In this table, 9 crystals that contain germanium appear with their density and volume per atom. None of the numbers were measured. All were calculated with SG4 in VASP.

| crystal | structure | density (g/cm³) | volume per atom (Å³) |
|---|---|---|---|
| CaGeO3 | cubic perovskite | 5.1 | 10.5 |
| SrGeO3 | cubic perovskite | 6.3 | 11.0 |
| BaGeO3 | cubic perovskite | 7.2 | 11.9 |
| Mg2GeO4 | I-42d | 3.7 | 12.0 |
| Zn2GeO4 | I-42d | 5.2 | 12.1 |
| TaRuGe | P-6m2 | 13.0 | 15.1 |
| HfTaV2Ge2 | P4mm | 10.8 | 15.5 |
| Cd2Ge2AsP3 | C2 | 4.9 | 22.7 |
| Cd2GeSnP4 | Aem2 | 4.8 | 23.5 |

The highest density in the table belongs to TaRuGe, at 13.0 g/cm³, and the lowest to Mg2GeO4, at 3.7 g/cm³. Sorting the entries by density does not put them in any recognisable order of volume per atom. Density is the mean atomic mass divided by the volume per atom. With the mass in u and the volume in Å³, multiplying by 1.6605 gives g/cm³. The density increases steadily down the group: CaGeO3 5.1 g/cm³, SrGeO3 6.3 g/cm³, BaGeO3 7.2 g/cm³.